We tabulate the bulk modulus, minimum optical phonon frequency and density for 15 crystals of space group Pmm2. Every entry was calculated. The method is PBEsol, and the program is VASP.

| crystal | bulk modulus (GPa) | min. optical phonon at Γ (cm⁻¹) | density (g/cm³) |
|---|---|---|---|
| VWC2 | 346 | 210.99 | 11.067 |
| AlGaPN | 121 | 149.92 | 3.903 |
| B3AsP2 | 160 | 145.42 | 3.837 |
| AlCuRh2 | 213 | 110.58 | 9.393 |
| Mg2ScTa | 74 | 89.61 | 5.665 |
| GeSn2C | 73 | 75.71 | 6.344 |
| Al4SbAs3 | 66 | 64.95 | 3.865 |
| AlGaBiP | 58 | 52.34 | 5.488 |
| Zn4TeSeS2 | 67 | 52.03 | 5.012 |
| ScCuTeO | 81 | 50.21 | 5.914 |
| In4SbAsP2 | 56 | 41.85 | 5.274 |
| GaIn3SbAs3 | 54 | 39.63 | 5.596 |
| CdHg3Te3Se | 44 | 19.83 | 7.400 |
| MgZnHg2Se4 | 53 | 16.74 | 6.310 |
| In3Au | 59 | 11.00 | 10.002 |

Of all crystals here, VWC2 has the highest bulk modulus. Its value is 346 GPa. The lowest bulk modulus is that of CdHg3Te3Se, at 44 GPa. Crystals with a higher bulk modulus mostly have a higher minimum optical phonon frequency as well. This is a tendency, not a strict rule. An exception: ScCuTeO has a bulk modulus of 81 GPa, above the 66 GPa of Al4SbAs3. Its minimum optical phonon frequency, 50.21 cm⁻¹, is lower than the 64.95 cm⁻¹ of Al4SbAs3.